# Crystals that contain aluminium and their calculated elastic constant C12, maximum zone-centre phonon frequency without LO shift and longitudinal speed of sound

The table lists the elastic constant C12, maximum zone-centre phonon frequency without LO shift and longitudinal speed of sound of 15 crystals that contain aluminium, all calculated with PET-OMat-S in UPET 0.3.1.

```
crystal      structure  C12 (GPa)  max. phonon at Γ, no LO shift (cm⁻¹)  longitudinal speed of sound (km/s)
Al3Ga4N7           R3m     102.24                                778.07                                 8.3
Al5GaN6           P31m     121.98                                709.75                                 9.7
AlFe3C           Pm-3m     100.05                                680.78                                 7.7
AlMo4C3       P6_3/mmc     125.35                                638.38                                 6.9
Al8Si5B           R-3m      57.96                                416.34                                 6.1
Mn4Al5Co        P4/mmm      62.98                                364.83                                 7.1
Al3CoNiIr         P3m1     131.35                                359.45                                 5.4
Al2CoCu         I4/mmm      54.58                                341.24                                 6.3
NbAlRhRu          P4mm     152.43                                340.87                                 5.8
Al2Ga3BiAs4        R3m      33.53                                340.44                                 4.3
Al6CoAg4Pt      P4/mmm      98.28                                323.60                                 4.2
AlCu3Pt            R3m     115.44                                323.29                                 4.7
Ti3Al2Mo3          R32     106.29                                311.38                                 6.0
AlCuRu            I4mm     151.52                                294.59                                 5.4
TaAlRu2        Heusler     148.68                                294.40                                 5.9
```

- Sort by maximum zone-centre phonon frequency without LO shift and the longitudinal speed of sound mostly climbs along, though a few crystals step out of line.
- Compare Al2Ga3BiAs4 and TaAlRu2. The maximum zone-centre phonon frequency without LO shift of Al2Ga3BiAs4 is higher (340.44 cm⁻¹ against 294.40 cm⁻¹), but its longitudinal speed of sound is lower (4.3 km/s against 5.9 km/s).
- Al3CoNiIr and Ti3Al2Mo3 likewise go against the tendency. Although Al3CoNiIr has a higher maximum zone-centre phonon frequency without LO shift than Ti3Al2Mo3 (359.45 cm⁻¹ and 311.38 cm⁻¹), the longitudinal speed of sound of Al3CoNiIr is lower (5.4 km/s and 6.0 km/s).